## Maximum zone-centre phonon frequency without LO shift and density across a set of crystals of space group Imm2 that contain phosphorus

In Quantum ESPRESSO, with PBEsol, the maximum zone-centre phonon frequency without LO shift and density were calculated for 10 crystals of space group Imm2 that contain phosphorus, and the table reports the results.

| crystal | max. phonon at Γ, no LO shift (cm⁻¹) | density (g/cm³) |
|---|---|---|
| Al3P2N | 655.45 | 2.6 |
| P3N5 | 1165.00 | 3.6 |
| Al2GaAs2P | 424.91 | 3.8 |
| Al2GaSb2P | 420.41 | 4.3 |
| AlIn2AsP2 | 418.14 | 4.5 |
| In2BP3 | 689.39 | 4.7 |
| In3As2P | 305.45 | 5.3 |
| In3Sb2P | 301.64 | 5.5 |
| Al2GaBi2P | 413.34 | 5.8 |
| TaNbP2 | 400.09 | 9.0 |

The density ranges from 2.6 g/cm³ for Al3P2N to 9.0 g/cm³ for TaNbP2. In general, a higher maximum zone-centre phonon frequency without LO shift goes with a lower density in this table.

Compare In2BP3 and Al2GaAs2P. Although the maximum zone-centre phonon frequency without LO shift of In2BP3 is higher (689.39 cm⁻¹ against 424.91 cm⁻¹), its density (4.7 g/cm³) is higher than the 3.8 g/cm³ of Al2GaAs2P. Along the series Al2GaAs2P 3.8 g/cm³, Al2GaSb2P 4.3 g/cm³, Al2GaBi2P 5.8 g/cm³, where one element moves down its group, the density rises at each step.